## Computed change in volume per atom and distance to the site's neighbours of point defects in crystals that contain copper

All 8 point defects in crystals that contain copper in the table were calculated in MACE 0.3.16 with MACE-MPA-0, and the change in volume per atom and distance to the site's neighbours given are the resulting values.

| crystal | crystal structure | defect | change in volume (%) | mean distance to neighbours (Å) |
|---|---|---|---|---|
| Cu2AuAsS4 | P-42m | Ge-doped, cell of 32 atoms | -0.5 | 2.30 |
| GaCuTe2 | I-42d | Cd-doped, +1.6% biaxial strain in the (001) plane, cell of 32 atoms | 1.6 | 2.83 |
| NiCu | R-3m | 25% Li | 0.9 | 2.53 |
| Cu3Pd | R-3m | 25% Zn, −1% biaxial strain in the (111) plane | -0.3 | 2.58 |
| ThCu2 | P6/mmm | 8.33% Co | -0.9 | 2.58 |
| Cu3AsS4 | I-42m | Sb-doped, cell of 32 atoms | 2.4 | 2.59 |
| In2Cu2SeS3 | C2 | Br-doped, cell of 32 atoms | 2.0 | 2.84 |
| Cu | fcc | 3.7% V | 1.0 | 2.59 |

The change in volume per atom is largest for Sb-doped Cu3AsS4 and smallest for ThCu2 with 8.33% Co, at 2.4 % and -0.9 % respectively. Broadly speaking, crystals whose distance to the site's neighbours is larger mostly have a larger change in volume per atom too. One exception is Cd-doped GaCuTe2 against Sb-doped Cu3AsS4: Cd-doped GaCuTe2 has the larger distance to the site's neighbours (2.83 Å against 2.59 Å), yet its change in volume per atom is smaller, at 1.6 % compared with 2.4 %. The distance to the site's neighbours of ThCu2 with 8.33% Co and of Cu with 3.7% V is nearly identical, at 2.58 Å and 2.59 Å, yet the change in volume per atom is -0.9 % for ThCu2 with 8.33% Co and 1.0 % for Cu with 3.7% V.